**Crystals that contain arsenic compared by volume per atom and density**

Below are 15 crystals that contain arsenic with their volume per atom and density, as calculated using SIESTA 5.4.2 with WC. Mean atomic mass in the table comes from the chemical formula, not from the calculations.

\begin{tabular}{lrrr}
\hline
crystal & volume per atom (Å³) & mean atomic mass (u) & density (g/cm³) \\
\hline
MoAs (P6\_3/mmc) & 16.170 & 85.44 & 8.77 \\
In3As2N (Imm2) & 23.652 & 84.72 & 5.95 \\
Cu2AuAsS4 (P-42m) & 19.648 & 65.90 & 5.57 \\
In4Sb3As (Amm2) & 33.539 & 112.44 & 5.57 \\
InAs (wurtzite) & 28.784 & 94.87 & 5.47 \\
GaIn5SbAs4P (Cm) & 28.244 & 91.35 & 5.37 \\
AlIn3As3N (P3m1) & 23.818 & 76.28 & 5.32 \\
BAs (wurtzite) & 13.836 & 42.87 & 5.14 \\
Ga2In2SbAsP2 (Cm) & 26.029 & 78.46 & 5.01 \\
Ga3As2P (Pmm2) & 22.200 & 65.00 & 4.86 \\
KZn4AsO3 (P-6m2) & 16.272 & 47.06 & 4.80 \\
B2AsN (P-4m2) & 9.567 & 27.64 & 4.80 \\
Al4In2As3N3 (Cm) & 17.693 & 50.36 & 4.73 \\
Al2Ga2AsP3 (Pm) & 21.265 & 45.16 & 3.53 \\
K4CdAs2 (R-3m) & 37.648 & 59.81 & 2.64 \\
\hline
\end{tabular}

The highest density in the table belongs to MoAs (8.77 g/cm³), the lowest to K4CdAs2 (2.64 g/cm³). Where mean atomic mass is higher, density is usually higher too. Compare K4CdAs2 with BAs. The mean atomic mass of K4CdAs2 is higher (59.81 u against 42.87 u), yet its density (2.64 g/cm³) is lower than that of BAs (5.14 g/cm³). Compared with BAs, K4CdAs2 has heavier atoms, yet it is less dense. The larger volume per atom, 37.648 Å³ against 13.836 Å³, accounts for this. For MoAs and In3As2N, mean atomic mass is almost identical at 85.44 u and 84.72 u, whereas density differs clearly, at 8.77 g/cm³ and 5.95 g/cm³.